# Crystals that contain calcium: calculated mean nearest-neighbour distance and maximum zone-centre phonon frequency without LO shift

Below are 10 crystals that contain calcium with their mean nearest-neighbour distance and maximum zone-centre phonon frequency without LO shift, as calculated using CP2K with PBE+D3.

\begin{tabular}{lrrr}
\hline
crystal & structure & mean nearest-neighbour distance (Å) & max. phonon at Γ, no LO shift (cm⁻¹) \\
\hline
CaCd & CsCl type & 3.293 & 146.46 \\
BaCa3O & Pm-3m & 2.874 & 212.65 \\
Ca4BiAs & I4mm & 3.090 & 231.64 \\
Ca4SnAs & I4mm & 3.093 & 233.98 \\
Ca4SbAs & I4mm & 3.067 & 237.15 \\
Ca3PbO & Pm-3m & 2.619 & 299.56 \\
CaLi4Se2I2 & P4/mmm & 2.636 & 449.43 \\
CaGaSiH & P3m1 & 2.078 & 1156.70 \\
CaGaGeH & P3m1 & 2.094 & 1204.85 \\
CaGaSnH & P3m1 & 2.163 & 1268.65 \\
\hline
\end{tabular}

Crystals with a larger mean nearest-neighbour distance mostly have a lower maximum zone-centre phonon frequency without LO shift, though not in every case. Compare Ca4SnAs with BaCa3O. The mean nearest-neighbour distance of Ca4SnAs is larger (3.093 Å against 2.874 Å), yet its maximum zone-centre phonon frequency without LO shift (233.98 cm⁻¹) is higher than that of BaCa3O (212.65 cm⁻¹). Along the series CaGaSiH 1156.70 cm⁻¹, CaGaGeH 1204.85 cm⁻¹, CaGaSnH 1268.65 cm⁻¹, one element moves down its group and the maximum zone-centre phonon frequency without LO shift rises at each step. Of all entries, CaGaSnH has the highest maximum zone-centre phonon frequency without LO shift at 1268.65 cm⁻¹, while CaCd has the lowest at 146.46 cm⁻¹. Splitting the table, the 3 crystals that contain gallium average 1210.07 cm⁻¹ in maximum zone-centre phonon frequency without LO shift, while the remaining ones average 258.70 cm⁻¹.